### A table of crystals that contain vanadium with their maximum atomic spin moment and band gap on the k-point mesh

Here are 11 crystals that contain vanadium together with their maximum atomic spin moment and band gap on the k-point mesh. These values are calculated, not measured: the method is r2SCAN, and the program is VASP 6.6.1. The atomic positions and cell shapes were taken from a relaxation with PBE+U. A gap below 0.1 eV counts as zero. Note the difference in kind here: the mean atomic mass comes from the formula alone, not from the calculations.

\begin{tabular}{lrrrr}
\hline
crystal & structure & max. spin moment of an atom (μB) & mean atomic mass (u) & gap on the k-point mesh (eV) \\
\hline
K2NaVO3 & P4\_2/mnm & 0.00 & 29 & 1.17 \\
VAg3F8 & Cmcm & 0.88 & 44 & 0.25 \\
Ba3V2AlO9 & Cm & 0.94 & 46 & 0.53 \\
HfV2SnO8 & I-42m & 1.13 & 44 & 0.00 \\
Li3V2CuO6 & C2/m & 1.18 & 24 & 0.00 \\
LiVNiF6 & P4\_2nm & 1.84 & 26 & 1.13 \\
Ca6VCo3O12 & C2 & 2.63 & 30 & 0.40 \\
La2VCoO6 & P2\_1/c & 2.64 & 48 & 0.57 \\
Na6V2MnF18 & P1 & 2.84 & 24 & 0.78 \\
LiVFeF6 & P4\_2nm & 3.83 & 25 & 0.19 \\
VCrFeO6 & P4\_2nm & 4.03 & 28 & 0.00 \\
\hline
\end{tabular}

There is no obvious tendency linking band gap on the k-point mesh and maximum atomic spin moment among these crystals.

Some of the crystals in this list exist only on paper. Calculations of this kind do not settle whether all of them can be made.